The formation energy, mean nearest-neighbour distance and Young's modulus of 17 crystals of three elements were calculated with PET-OMat-S. The program was UPET 0.3.1. The results are in the table.

```
crystal           formation energy (eV/atom)  mean nearest-neighbour distance (Å)  Young's modulus (GPa)
CdPb2S3 (Immm)                       −0.5198                               2.8261                     57
Si6GeC7 (R3m)                        −0.1647                               1.9002                    412
Li4GaH4 (I4/m)                       −0.2391                               1.9690                     77
YCoPb5 (P4/mmm)                      −0.0014                               3.0157                     22
Nb2AgRu3 (R-3m)                       0.2329                               2.7043                    209
NbMnSi2 (Pmn2_1)                     −0.4134                               2.4355                    205
CsKAu2 (P4/mmm)                      −0.3172                               3.5452                     16
TaMoB4 (P-6m2)                       −0.5138                               1.9467                    493
CoPdSe2 (R-3m)                       −0.1722                               2.3740                     72
LuSc3Os8 (P3m1)                      −0.3933                               2.7253                    169
NbMoGe4 (P4/mmm)                     −0.1977                               2.7324                    253
Zr4Sb5P3 (Pm)                        −0.5857                               2.8086                     93
FeNiGe2 (P6/mmm)                     −0.1773                               2.4686                    171
Co3RuSi8 (C2/m)                      −0.3867                               2.3389                    132
Ti2CrN3 (P-3m1)                      −1.3350                               2.0963                    334
Mg10InPb (P-62m)                     −0.0272                               3.1918                     31
Pd8Si5Ge3 (Cm)                       −0.4852                               2.4764                    125
```

Of all the crystals, Nb2AgRu3 has the highest formation energy. It is 0.2329 eV/atom. At the other end stands Ti2CrN3, with −1.3350 eV/atom. There is no clear connection between the Young's modulus and the formation energy in these data. A similar Young's modulus does not mean a similar formation energy. Nb2AgRu3 and NbMnSi2 show this. Their Young's modulus values are 209 GPa and 205 GPa. Their formation energy values are 0.2329 eV/atom and −0.4134 eV/atom.